Mean nearest-neighbour distance, Debye temperature and longitudinal speed of sound for a set of crystals of three elements

Calculated with MACE-MPA-0 in MACE, the mean nearest-neighbour distance, Debye temperature and longitudinal speed of sound of 10 crystals of three elements are summarized in the following table.

| crystal | structure | mean nearest-neighbour distance (Å) | elastic Debye temperature (K) | longitudinal speed of sound (km/s) |
|---|---|---|---|---|
| Si5CN8 | R-3m | 1.8082 | 1084 | 11.67 |
| LuSc2N3 | Immm | 2.2730 | 680 | 7.62 |
| NbWSi4 | Cmmm | 2.6371 | 631 | 7.76 |
| Ca3SiO | Pm-3m | 2.5807 | 473 | 6.61 |
| NbPdSi | P-62m | 2.5105 | 408 | 5.93 |
| NbWMo2 | P2/m | 2.7537 | 400 | 6.14 |
| BaSr5O6 | P-62m | 2.5700 | 348 | 4.95 |
| NiPd7B4 | Cm | 2.0852 | 331 | 5.11 |
| Pt4SiGe3 | I4mm | 2.4854 | 236 | 3.99 |
| GaInSb2 | P3m1 | 2.7405 | 208 | 3.69 |

With few exceptions, the longitudinal speed of sound is higher where the Debye temperature is higher. One departure from this trend involves LuSc2N3 and NbWSi4: although the Debye temperature of LuSc2N3 is higher (680 K versus 631 K), its longitudinal speed of sound, 7.62 km/s, is lower than that of NbWSi4, 7.76 km/s. Of all entries, Si5CN8 has the highest Debye temperature (1084 K) and GaInSb2 the lowest (208 K).